# Electron affinity, minimum direct gap, surface energy and ionisation energy across films that contain oxygen

We calculate the electron affinity, minimum direct gap, surface energy and ionisation energy of 15 films that contain oxygen with PBEsol in Quantum ESPRESSO 7.5 and collect the values in the table below.

| crystal | crystal structure | film | electron affinity (eV) | minimum direct gap (eV) | surface energy (J/m²) | ionisation energy (eV) |
|---|---|---|---|---|---|---|
| PtGeO3(010) | Cc | 5.9 Å | 5.57 | 0.475 | 1.3 | 6.0 |
| YVO4(110) | I4_1/amd | 10.0 Å | 4.81 | 2.746 | 0.8 | 7.6 |
| TiO2(001) | Pbcn | 9.8 Å | 4.44 | 2.598 | 1.2 | 7.0 |
| TaInO4(010) | P2/c | 5.8 Å | 4.33 | 2.976 | 0.8 | 7.2 |
| ZnWO4(001) | P2/c | 4.9 Å | 3.95 | 3.912 | 0.7 | 7.9 |
| NaGeNO(100) | Pca2_1 | 5.6 Å | 3.40 | 2.210 | 1.0 | 5.6 |
| MgSiO3(001) | C2/m | 22.1 Å | 3.25 | 2.845 | 1.6 | 6.1 |
| HfGeO4(001) | P2/c | 9.9 Å | 3.14 | 2.617 | 1.2 | 5.8 |
| Sc2Si2O7(110) | C2/m | 15.2 Å | 3.11 | 4.200 | 1.0 | 7.2 |
| BaSrTiSnO6(100) | I-4 | 5.7 Å | 2.14 | 3.122 | 0.9 | 5.1 |
| BaSrTiO4(100) | I4mm | 9.8 Å | 2.10 | 2.006 | 1.0 | 3.8 |
| NaScO2(11-20) | R-3m | 4.7 Å | 1.78 | 2.520 | 1.7 | 4.3 |
| SrO(110) | rock salt | 9.1 Å | 1.44 | 1.662 | 1.3 | 3.1 |
| BaO(110) | rock salt | 9.8 Å | 1.22 | 1.535 | 0.9 | 2.7 |
| Ba2ZrO4(001) | I4/mmm | 20.2 Å | 0.93 | 3.085 | 0.6 | 3.9 |

Crystals with a larger electron affinity mostly have a higher ionisation energy as well. Compare PtGeO3(010) with ZnWO4(001): PtGeO3(010) has the larger electron affinity (5.57 eV versus 3.95 eV) but the lower ionisation energy (6.0 eV versus 7.9 eV). Of the crystals, 4 contain barium. Their mean electron affinity is 1.60 eV, compared with 3.57 eV for the rest. The electron affinity peaks at 5.57 eV for PtGeO3(010) and bottoms out at 0.93 eV for Ba2ZrO4(001).